## Band gaps of crystals of space group Cmcm that contain oxygen

Listed here are 9 crystals of space group Cmcm that contain oxygen with their band gaps. The values come from calculations with PBE, run in CP2K 2026.2. The geometries used here come from an earlier relaxation with r2SCAN. The column of mean atomic masses is taken from the formulas and not from the calculations.

| crystal | band gap (eV) | mean atomic mass (u) |
|---|---|---|
| CsAuO | 1.56 | 115 |
| BaWO4 | 2.15 | 64 |
| La3NbO7 | 2.92 | 57 |
| Cu2O | 0.48 | 48 |
| BaCaZr2O6 | 3.52 | 46 |
| HfAl2O5 | 5.31 | 39 |
| NbCrO4 | 1.14 | 35 |
| VCrO4 | 0.78 | 28 |
| MgTi2O5 | 2.83 | 25 |

HfAl2O5 shows the largest band gap in the table (5.31 eV), while Cu2O shows the smallest (0.48 eV). Sorting the table by band gap does not bring the mean atomic masses into any clear order.

Measured band gaps are usually larger than those calculated with PBE.